### Volume per atom and band gap of crystals of space group C2/m that contain oxygen

I calculated the volume per atom and band gap of 10 crystals of space group C2/m that contain oxygen with PBE, using VASP, and collected the results in the following table. The mean atomic mass in the table was not a result of the calculations but followed directly from the formula of each crystal.

| crystal | volume per atom (Å³) | mean atomic mass (u) | band gap (eV) |
|---|---|---|---|
| Ge4Bi2O | 22.2 | 103.5 | 0.00 |
| La2O3 | 17.0 | 65.2 | 3.45 |
| CdSb2O4 | 17.2 | 60.0 | 2.11 |
| Nb2Si2O | 14.3 | 51.6 | 0.00 |
| MgZn4O | 19.7 | 50.3 | 0.00 |
| Mg2CdO3 | 11.0 | 34.8 | 1.89 |
| SiGe3O8 | 9.3 | 31.2 | 1.90 |
| Na3AlO3 | 14.3 | 20.6 | 2.51 |
| O | 12.5 | 16.0 | 0.00 |
| Li2AlO | 12.7 | 14.2 | 0.00 |

Sorting the crystals by band gap did not bring them into any recognisable order of mean atomic mass. PBE usually gives volumes slightly larger than measured ones, and therefore densities that are slightly too low.